### The lattice parameter b, electronic permittivity and lattice parameter c of crystals of space group C222 that contain oxygen

The table below lists the lattice parameter b, electronic permittivity and lattice parameter c of 6 crystals of space group C222 that contain oxygen, all calculated with PBEsol in Quantum ESPRESSO 7.5.

```
crystal    b (Å)  electronic relative permittivity  c (Å)
ZrTi3O8     9.88                               6.1   5.41
HfTi3O8     9.84                               5.9   5.41
Zr2HfTiO8  10.39                               4.8   5.55
Ti2GeO6     9.67                               3.2   6.16
TiSi2O6     9.41                               2.8   5.81
HfSi2O6     9.81                               2.5   5.97
```

Where the lattice parameter c is larger, the electronic permittivity is usually lower. The comparison of Ti2GeO6 with TiSi2O6 goes against the trend. With 6.16 Å to 5.81 Å, Ti2GeO6 has the larger lattice parameter c, but with 3.2 to 2.8, its electronic permittivity is the higher of the two. For electronic permittivity, ZrTi3O8 sits at the upper end of the table with 6.1 and HfSi2O6 at the lower end with 2.5.